Band gap and ionisation energy across films that contain aluminium

The table below collects the band gap and ionisation energy for 9 films that contain aluminium, computed with r2SCAN+D3(BJ) in VASP. Before any of these calculations, the crystal structures had been relaxed with PBEsol, which is another method.

\begin{tabular}{lrrrr}
\hline
crystal & crystal structure & film & band gap (eV) & ionisation energy (eV) \\
\hline
AlN(10-10) & wurtzite & 10.8 Å & 3.129 & 5.87 \\
AlAs(11-20) & wurtzite & 10.0 Å & 1.905 & 5.74 \\
AlP(110) & zinc blende & 7.7 Å & 1.732 & 6.06 \\
Al2SbP(11-20) & P3m1 & 8.2 Å & 1.490 & 5.33 \\
Al2Ga2InP5(100) & I-4m2 & 7.8 Å & 1.375 & 5.57 \\
Al2InSbAs2(010) & Imm2 & 4.2 Å & 1.253 & 4.91 \\
Al4C3(11-20) & R-3m & 8.3 Å & 1.215 & 4.90 \\
Al2InAsP2(010) & Imm2 & 12.0 Å & 1.065 & 5.46 \\
Al3GaSb4(11-20) & R3m & 10.9 Å & 0.699 & 4.97 \\
\hline
\end{tabular}

Nothing in the table has an ionisation energy above that of AlP(110), 6.06 eV, or below that of Al4C3(11-20), 4.90 eV. There's a trend here: go to a larger band gap and the ionisation energy tends to be higher too. Not every pair fits. With 1.253 eV, Al2InSbAs2(010) has a larger band gap than Al2InAsP2(010) (1.065 eV), and still its ionisation energy of 4.91 eV is lower than that of Al2InAsP2(010), 5.46 eV. A further pair goes against the trend. Comparing Al4C3(11-20) with Al3GaSb4(11-20), the band gap is 1.215 eV against 0.699 eV, so Al4C3(11-20) has the larger band gap, while its ionisation energy comes out lower: 4.90 eV against 4.97 eV. On average, the 3 crystals that contain antimony come to an ionisation energy of 5.07 eV, while the remaining crystals average 5.60 eV.